# Table of Poisson's ratio, mean nearest-neighbour distance and density of states near the Fermi level for crystals that contain cobalt

I ran RPBE calculations in SIESTA for 6 crystals that contain cobalt and collected their Poisson's ratio, mean nearest-neighbour distance and density of states near the Fermi level in the table below.

```
crystal	structure	Poisson's ratio	mean nearest-neighbour distance (Å)	DOS within 0.2 eV of the Fermi level (states/eV per atom)
Hf2Co	antifluorite	0.398	2.695	0.84
Al4CoPt	I422	0.359	2.570	0.58
CoAg	WC type	0.334	2.755	0.98
Al2Co	I4/mmm	0.305	2.522	0.52
FeCo	CsCl type	0.275	2.491	0.61
AlCo	CsCl type	0.240	2.488	0.46
```

Crystals with a higher Poisson's ratio tend to have a larger mean nearest-neighbour distance as well, though not in every case. An example against the trend: Hf2Co has a higher Poisson's ratio than CoAg, 0.398 compared with 0.334, and still a smaller mean nearest-neighbour distance, 2.695 Å compared with 2.755 Å. I find the highest Poisson's ratio for Hf2Co, 0.398, and the lowest Poisson's ratio for AlCo, 0.240.